On the longitudinal speed of sound and bulk modulus of crystals of four elements

For 10 crystals of four elements, the longitudinal speed of sound and bulk modulus were calculated with PET-OMAD-S, using UPET. The results are collected in the following table.

| crystal | longitudinal speed of sound (km/s) | bulk modulus (GPa) |
|---|---|---|
| AlGaIn2S6 (P1) | 3.70 | 26 |
| ZnHgSeS (R3m) | 3.61 | 59 |
| Y3Sc2InAs6 (P3m1) | 4.82 | 79 |
| Ga2In2Sb3As (R3m) | 3.66 | 46 |
| Li2Ga2Se3S (Cm) | 3.82 | 37 |
| Ga3In2SbAs4 (R3m) | 4.08 | 54 |
| ZrTi2NbSi8 (Pm) | 7.41 | 136 |
| In2CdSnSb4 (Cm) | 3.49 | 43 |
| Ta2NbVC4 (Pmm2) | 6.78 | 291 |
| Hf4Ni4GeSn3 (P-43m) | 4.61 | 132 |

As a tendency, the longitudinal speed of sound increased along with the bulk modulus across the table. This did not hold for ZnHgSeS and Li2Ga2Se3S. The bulk modulus of ZnHgSeS was higher (59 GPa against 37 GPa), while its longitudinal speed of sound was lower (3.61 km/s against 3.82 km/s). The values of the bulk modulus spanned the range between AlGaIn2S6, with 26 GPa, and Ta2NbVC4, with 291 GPa.